# Data set: films that contain bromine and their ionisation energy, minimum direct gap and electron affinity

We consider 12 films that contain bromine. For each of them, ionisation energy, minimum direct gap and electron affinity were calculated with r2SCAN, using GPAW 26.7.0.

\begin{tabular}{lrrrrr}
\hline
crystal & crystal structure & film & ionisation energy (eV) & minimum direct gap (eV) & electron affinity (eV) \\
\hline
CuBr(110) & zinc blende & 10.1 Å & 5.23 & 1.4 & 3.88 \\
CdBiS2Br(100) & C2/m & 13.3 Å & 5.37 & 1.2 & 4.21 \\
SrHBr(100) & P4/nmm & 10.5 Å & 5.46 & 4.3 & 1.20 \\
AgBr(001) & rock salt & 14.2 Å & 5.58 & 2.7 & 4.24 \\
RbBr(110) & rock salt & 12.4 Å & 5.68 & 4.4 & 1.25 \\
H4BrN(110) & P-43m & 11.2 Å & 5.85 & 4.4 & 1.46 \\
MgInBr3(001) & Pnma & 15.1 Å & 5.90 & 2.6 & 3.62 \\
RbKIBr(110) & P4/mmm & 10.4 Å & 5.99 & 4.8 & 1.24 \\
K2PtBr6(111) & Fm-3m & 5.8 Å & 6.58 & 1.9 & 4.76 \\
KBrO3(11-20) & R3m & 5.9 Å & 6.91 & 5.0 & 1.97 \\
LiBr(001) & rock salt & 16.5 Å & 6.94 & 5.8 & 1.21 \\
BaBr2(001) & Pnma & 4.9 Å & 7.71 & 5.8 & 2.10 \\
\hline
\end{tabular}

Of all the crystals, BaBr2(001) has the highest ionisation energy, with 7.71 eV. At the other end stands CuBr(110), with 5.23 eV. Next we compare the ionisation energy with the minimum direct gap. Crystals with a higher ionisation energy mostly have a larger minimum direct gap as well. An example against the trend is K2PtBr6(111) compared with RbBr(110). With 6.58 eV against 5.68 eV, K2PtBr6(111) has the higher ionisation energy. Its minimum direct gap, however, is smaller: 1.9 eV against 4.4 eV. Take MgInBr3(001) (ionisation energy 5.90 eV) and RbKIBr(110) (ionisation energy 5.99 eV). These values are close. The minimum direct gaps, 2.6 eV and 4.8 eV, are not.